Calculated values of lattice parameter a and elastic constant C33 for crystals of space group P3m1

Using LAMMPS with Stillinger-Weber, I obtained the lattice parameter a and elastic constant C33 of 8 crystals of space group P3m1, listed in the table below.

| crystal | a (Å) | C33 (GPa) |
|---|---|---|
| Zn2Cd3HgS6 | 4.042 | 132.36 |
| Hg6Se5S | 4.272 | 85.59 |
| Zn5CdSe2S4 | 3.949 | 138.40 |
| ZnCdSe2 | 4.147 | 95.79 |
| Cd6Se5S | 4.251 | 104.58 |
| Zn6Se5S | 3.974 | 117.82 |
| Zn2Cd2TeSe2S | 4.164 | 111.94 |
| Zn5CdTeS5 | 3.989 | 121.97 |

There is a general tendency for the lattice parameter a to be smaller when the elastic constant C33 is higher. The tendency does not hold for Zn2Cd3HgS6 and Zn6Se5S. The elastic constant C33 of Zn2Cd3HgS6 is higher (132.36 GPa, against 117.82 GPa for Zn6Se5S). Its lattice parameter a is larger (4.042 Å, against 3.974 Å). Replacing one element by the elements below it in the same group raises the lattice parameter a at every step, as the series Zn6Se5S 3.974 Å, Cd6Se5S 4.251 Å, Hg6Se5S 4.272 Å shows. I should add that these results say nothing about whether each crystal can actually be made. Some have not been made and exist only on paper.